Calculated net spin moments per atom for crystals that contain oxygen

The following table gives calculated net spin moments per atom for 13 crystals that contain oxygen. The calculations used LDA and were carried out with CP2K 2026.2. The mean atomic mass is not a calculated result. It follows directly from the chemical formula.

```json
[
  {"crystal": "Ni2PbO3", "structure": "Cmmm", "mean atomic mass (u)": 62, "net moment per atom (μB)": 0.1},
  {"crystal": "La2AlFeO6", "structure": "R-3", "mean atomic mass (u)": 46, "net moment per atom (μB)": 0.5},
  {"crystal": "VCdO3", "structure": "Pnma", "mean atomic mass (u)": 42, "net moment per atom (μB)": 0.0},
  {"crystal": "YMnO3", "structure": "P6_3/mmc", "mean atomic mass (u)": 38, "net moment per atom (μB)": 0.8},
  {"crystal": "Mg4CdCuO6", "structure": "P2/m", "mean atomic mass (u)": 31, "net moment per atom (μB)": 0.1},
  {"crystal": "Cr2O3", "structure": "R-3c", "mean atomic mass (u)": 30, "net moment per atom (μB)": 0.0},
  {"crystal": "TiCrO3", "structure": "R3c", "mean atomic mass (u)": 30, "net moment per atom (μB)": 0.4},
  {"crystal": "Fe3PO7", "structure": "R3m", "mean atomic mass (u)": 28, "net moment per atom (μB)": 1.4},
  {"crystal": "CrO2", "structure": "P4_2/mnm", "mean atomic mass (u)": 28, "net moment per atom (μB)": 0.0},
  {"crystal": "MgMnO2", "structure": "P3m1", "mean atomic mass (u)": 28, "net moment per atom (μB)": 1.2},
  {"crystal": "TiVO4", "structure": "P2_1/c", "mean atomic mass (u)": 27, "net moment per atom (μB)": 0.2},
  {"crystal": "Mg2NiO3", "structure": "Immm", "mean atomic mass (u)": 26, "net moment per atom (μB)": 0.0},
  {"crystal": "CrPO4", "structure": "Cmcm", "mean atomic mass (u)": 24, "net moment per atom (μB)": 0.5}
]
```

The net spin moment per atom does not follow the mean atomic mass in any evident way within this set.